The table below lists the maximum atomic spin moment and maximum gap near the Fermi level of 11 fluorine vacancies, as calculated with HSE06@PBE in GPAW 26.7.0. The structures on which these results rest had been relaxed with r2SCAN beforehand.

```
crystal     crystal structure                                     defect  max. spin moment of an atom (μB)  max. gap near the Fermi level (eV)
LiF                 rock salt                F vacancy, cell of 53 atoms                             0.027                                 7.1
CaF2                 fluorite                F vacancy, cell of 23 atoms                             0.028                                 6.8
BaClF                  P4/nmm                F vacancy, cell of 23 atoms                             0.028                                 5.1
HfSF2                  P4/mmm                F vacancy, cell of 31 atoms                             0.165                                 1.4
PbF2                     Pnma  F vacancy (3-fold site), cell of 23 atoms                             0.119                                 3.4
InBF4                    Pnma  F vacancy (site 2 of 3), cell of 23 atoms                             0.123                                 2.3
K3SiF7                 P4/mbm  F vacancy (3-fold site), cell of 43 atoms                             0.234                                 4.6
BaLiF3       cubic perovskite                F vacancy, cell of 39 atoms                             0.023                                 6.7
RbBe2BO3F2                R32                F vacancy, cell of 35 atoms                             0.067                                 5.7
AlF3                     R-3c                F vacancy, cell of 31 atoms                             0.099                                 6.3
RbAsF6                    R-3                F vacancy, cell of 23 atoms                             0.256                                 3.5
```

The largest maximum atomic spin moment in the table belongs to the F vacancy in RbAsF6 (0.256 μB), the smallest to the F vacancy in BaLiF3 (0.023 μB). In most cases, the crystals whose maximum gap near the Fermi level is larger are those whose maximum atomic spin moment is smaller. Consider, as a counterexample, the F vacancy in K3SiF7 and the F vacancy in PbF2. The maximum gap near the Fermi level is 4.6 eV for the F vacancy in K3SiF7 and 3.4 eV for the F vacancy in PbF2, whereas the maximum atomic spin moment is 0.234 μB and 0.119 μB, so the maximum atomic spin moment of the F vacancy in K3SiF7 is larger despite its larger maximum gap near the Fermi level.